**Computed values for crystals that contain copper: formation energy, density of states near the Fermi level and mean nearest-neighbour distance**

The following data cover 8 crystals that contain copper. Their formation energy, density of states near the Fermi level and mean nearest-neighbour distance were calculated with rev-vdW-DF2, using VASP. Unlike the other values, the mean atomic mass is fixed by the formula and was not calculated.

| crystal | mean atomic mass (u) | formation energy (eV/atom) | DOS within 0.2 eV of the Fermi level (states/eV per atom) | mean nearest-neighbour distance (Å) |
|---|---|---|---|---|
| CuAu2Sn (P-6m2) | 144.0 | 0.03 | 0.341 | 2.67 |
| Cu2AgAu (I4/mmm) | 108.0 | 0.00 | 0.292 | 2.69 |
| CuI2 (C2/m) | 105.8 | −0.41 | 0.541 | 2.62 |
| CuPb2Cl2O2 (I4/mmm) | 83.0 | −1.14 | 0.146 | 2.44 |
| Cu2ZnSnSe4 (P4mm) | 78.4 | −0.05 | 0.486 | 2.52 |
| CuBr2 (C2/m) | 74.5 | −0.53 | 0.661 | 2.43 |
| FeCuTeO (P4/nmm) | 65.7 | −0.42 | 0.902 | 2.29 |
| CuO (wurtzite) | 39.8 | −0.57 | 1.159 | 1.92 |

The mean nearest-neighbour distance ranges from 1.92 Å for CuO to 2.69 Å for Cu2AgAu. There is a general tendency for a higher mean atomic mass to be accompanied by a larger mean nearest-neighbour distance. The tendency does not hold for CuAu2Sn and Cu2AgAu. Here the crystal with the higher mean atomic mass, CuAu2Sn (144.0 u against 108.0 u), has the smaller mean nearest-neighbour distance (2.67 Å against 2.69 Å).